Overview of density and volume per atom in crystals of two elements

Below are the density and volume per atom of 10 crystals of two elements. Every value was computed with PBE using VASP 6.6.1.

| crystal | structure | density (g/cm³) | volume per atom (Å³) |
|---|---|---|---|
| TaSn | C2 | 10.6 | 23.41 |
| Ca4Au | P6/mmm | 3.2 | 36.78 |
| Na2Sc | cubic Laves | 1.7 | 29.10 |
| ScPt | CsCl type | 11.0 | 18.05 |
| Li2Rh | Fddd | 4.9 | 13.08 |
| CsLi3 | Cu3Au type | 1.9 | 33.50 |
| Na2Se | antifluorite | 2.6 | 26.86 |
| RuSi | P2_13 | 8.1 | 13.28 |
| BeSb | P4/mmm | 5.4 | 20.24 |
| PtB2 | P6/mmm | 12.2 | 9.82 |

Of all the entries, Ca4Au comes out with the largest volume per atom (36.78 Å³) and PtB2 with the smallest volume per atom (9.82 Å³). Broadly speaking, crystals whose density is higher mostly have a smaller volume per atom. One exception is TaSn against Li2Rh: TaSn has the higher density (10.6 g/cm³ against 4.9 g/cm³), yet its volume per atom is larger, at 23.41 Å³ compared with 13.08 Å³. Why is TaSn denser than Li2Rh when its volume per atom is larger? Its average atomic mass is 150 u, against 39 u for Li2Rh, and that is what decides it.